# Gap between filled and empty levels and maximum atomic spin moment across a set of point defects in crystals that contain germanium

We calculated the gap between filled and empty levels and maximum atomic spin moment of 10 point defects in crystals that contain germanium with PBE, running the calculations in Quantum ESPRESSO. The table gathers the results.

```json
[
  {"crystal": "Mg2SiGeO6", "crystal structure": "R3", "defect": "In-doped, cell of 40 atoms", "gap between filled and empty levels (eV)": 0.000, "max. spin moment of an atom (μB)": 0.1},
  {"crystal": "Si2GeN4", "crystal structure": "Pm", "defect": "Si vacancy (site 1 of 4), cell of 27 atoms", "gap between filled and empty levels (eV)": 0.000, "max. spin moment of an atom (μB)": 0.6},
  {"crystal": "WMo2Ge6", "crystal structure": "C222", "defect": "Mo-on-Ge antisite (next to 5 Ge, 2 Mo and 3 W), cell of 36 atoms", "gap between filled and empty levels (eV)": 0.000, "max. spin moment of an atom (μB)": 0.0},
  {"crystal": "Ga4GeO8", "crystal structure": "C2/m", "defect": "Ga vacancy (6-fold site), cell of 25 atoms", "gap between filled and empty levels (eV)": 0.000, "max. spin moment of an atom (μB)": 0.6},
  {"crystal": "SiGeSnN4", "crystal structure": "Pm", "defect": "V-doped, cell of 28 atoms", "gap between filled and empty levels (eV)": 0.030, "max. spin moment of an atom (μB)": 0.7},
  {"crystal": "Si3Ge3N8", "crystal structure": "C2", "defect": "6.25% O", "gap between filled and empty levels (eV)": 0.062, "max. spin moment of an atom (μB)": 0.1},
  {"crystal": "CrGeTe3", "crystal structure": "–", "defect": "Sc-doped, sheet, cell of 30 atoms", "gap between filled and empty levels (eV)": 0.365, "max. spin moment of an atom (μB)": 3.1},
  {"crystal": "GeO2", "crystal structure": "rutile", "defect": "As-doped, cell of 24 atoms", "gap between filled and empty levels (eV)": 0.421, "max. spin moment of an atom (μB)": 0.3},
  {"crystal": "Si2GeO6", "crystal structure": "C2", "defect": "Bi-doped, cell of 36 atoms", "gap between filled and empty levels (eV)": 0.480, "max. spin moment of an atom (μB)": 0.1},
  {"crystal": "SiGe3O8", "crystal structure": "P2", "defect": "F interstitial, cell of 25 atoms", "gap between filled and empty levels (eV)": 0.915, "max. spin moment of an atom (μB)": 0.5}
]
```

The gap between filled and empty levels and the maximum atomic spin moment do not follow each other in any clear way across these crystals. The largest maximum atomic spin moment belongs to Sc-doped CrGeTe3 (3.1 μB), the smallest to the Mo-on-Ge antisite in WMo2Ge6 (0.0 μB).